For 8 crystals of three elements, the table shows formation energy and mean nearest-neighbour distance. These are results of r2SCAN calculations run in VASP. Unlike the other columns, mean atomic mass follows from the formula alone.

| crystal | structure | formation energy (eV/atom) | mean nearest-neighbour distance (Å) | mean atomic mass (u) |
|---|---|---|---|---|
| WMo3O8 | P2/m | −2.0669 | 1.958 | 49.97 |
| Ta2VB6 | R-3m | −0.6847 | 1.958 | 53.08 |
| CeCu2Si2 | I4/mmm | −0.5874 | 2.522 | 64.68 |
| Ta5W2C7 | R-3m | −0.4376 | 2.207 | 96.89 |
| GaTlS2 | I222 | −0.4205 | 2.561 | 84.56 |
| InIrAs | half-Heusler | −0.1349 | 2.679 | 127.32 |
| Cu2AuSn3 | P6_3/mmc | −0.0573 | 2.628 | 113.37 |
| SiGe2C3 | P3m1 | 0.2185 | 1.816 | 34.90 |

Crystals with a higher mean atomic mass mostly have a larger mean nearest-neighbour distance as well. Not every pair follows the tendency. Ta5W2C7 has a higher mean atomic mass than CeCu2Si2 (96.89 u and 64.68 u), but its mean nearest-neighbour distance is smaller (2.207 Å and 2.522 Å). At the top of the range in mean nearest-neighbour distance stands InIrAs, with 2.679 Å. At the bottom stands SiGe2C3, with 1.816 Å.